Here we give the elastic constant C33, minimum optical phonon frequency and maximum zone-centre phonon frequency without LO shift of 9 crystals of space group R3m. The values come from GFN1-xTB calculations in tblite 0.8.0.

```
crystal     C33 (GPa)  min. optical phonon at Γ (cm⁻¹)  max. phonon at Γ, no LO shift (cm⁻¹)
Si6SnC            161                             67.8                                 501.4
Si3Ge5Sn2         126                             27.7                                 348.0
SiGe6Sn3          114                             26.8                                 363.5
Al8As5P3          126                             32.1                                 432.8
Ge5Sn2C           122                             29.6                                 591.8
Ga2In3AsP4        127                             35.8                                 370.2
Ga4BAs5           138                             36.0                                 587.5
Ga7SbAs5P         111                             22.7                                 315.6
Al5AsP4           134                             51.3                                 427.7
```

The elastic constant C33 ranges from 111 GPa for Ga7SbAs5P to 161 GPa for Si6SnC. Crystals with a higher minimum optical phonon frequency mostly have a higher elastic constant C33 as well. There are exceptions. Among the departures from this tendency is Ge5Sn2C. Its minimum optical phonon frequency of 29.6 cm⁻¹ exceeds the 27.7 cm⁻¹ of Si3Ge5Sn2, whereas its elastic constant C33 (122 GPa) is lower than the 126 GPa found for Si3Ge5Sn2.